### Computed electronic permittivities for a set of crystals of space group C2/m

For 15 crystals of space group C2/m, the electronic permittivities listed here were obtained from calculations with r2SCAN+D3(BJ), carried out in the unnamed code. The crystal structures had previously been relaxed with r2SCAN, and these calculations were made on the relaxed structures. The column of mean atomic mass is derived from the chemical formulae rather than from the calculations.

| crystal | mean atomic mass (u) | electronic relative permittivity |
|---|---|---|
| Y2ScAg3O6 | 53.53 | 4.86 |
| Y2ScCu3O6 | 42.45 | 4.92 |
| SnO2 | 50.24 | 3.78 |
| ZrO2 | 41.07 | 4.01 |
| LaCO | 55.64 | 4.34 |
| TiO2 | 26.62 | 5.53 |
| CaMgSe2 | 55.58 | 4.41 |
| TaGaO4 | 52.44 | 3.95 |
| Ba2LaTaO6 | 69.05 | 4.32 |
| Nb2O5 | 37.97 | 4.72 |
| Ca2LaTaO6 | 49.60 | 4.12 |
| Y2ScAu3O6 | 75.81 | 5.56 |
| LaMg2TaO6 | 46.45 | 3.87 |
| NbGaO4 | 37.77 | 4.21 |
| Na3Y2ScO6 | 32.31 | 3.43 |

At the upper end of the range in electronic permittivity stands Y2ScAu3O6, with 5.56. At the lower end stands Na3Y2ScO6, with 3.43. For the crystals listed, knowledge of the electronic permittivity gives little indication of the mean atomic mass. TiO2 and Y2ScAu3O6 have nearly the same electronic permittivity (5.53 and 5.56) but clearly different values of mean atomic mass (26.62 u and 75.81 u).